# Computed formation energy, density of states near the Fermi level and degree of spin polarisation near the Fermi level for a set of crystals that contain lutetium

This table collects the formation energy, density of states near the Fermi level and degree of spin polarisation near the Fermi level of 7 crystals that contain lutetium. The values come from PBEsol calculations carried out in VASP. Mean atomic masses are taken from the formulas, not from the calculations.

<table>
<tr><th>crystal</th><th>formation energy (eV/atom)</th><th>DOS within 0.2 eV of the Fermi level (states/eV per atom)</th><th>degree of spin polarisation (%)</th><th>mean atomic mass (u)</th></tr>
<tr><td>LuCo3Ag2 (P6/mmm)</td><td>0.10</td><td>0.9</td><td>55.1</td><td>94.6</td></tr>
<tr><td>LaLuFe4 (F-43m)</td><td>−0.01</td><td>1.0</td><td>39.3</td><td>89.5</td></tr>
<tr><td>LuMn2AlAs (I4mm)</td><td>−0.43</td><td>0.6</td><td>14.8</td><td>77.3</td></tr>
<tr><td>EuLuCl6 (P-6)</td><td>−2.13</td><td>1.0</td><td>98.8</td><td>67.5</td></tr>
<tr><td>Lu2AlFeO6 (I4/m)</td><td>−2.76</td><td>0.6</td><td>66.1</td><td>52.9</td></tr>
<tr><td>LuVO3 (Imma)</td><td>−2.92</td><td>0.5</td><td>99.3</td><td>54.8</td></tr>
<tr><td>CeLu2YO6 (R32)</td><td>−3.53</td><td>0.8</td><td>100.0</td><td>67.5</td></tr>
</table>

Crystals with a higher formation energy tend to have a lower degree of spin polarisation near the Fermi level. The trend does not hold for LuCo3Ag2 against LuMn2AlAs. Although LuCo3Ag2 has a higher formation energy, 0.10 eV/atom compared with −0.43 eV/atom, its degree of spin polarisation near the Fermi level of 55.1 % is higher than the 14.8 % of LuMn2AlAs. These calculations leave open whether every crystal listed can be made. Some are known only on paper.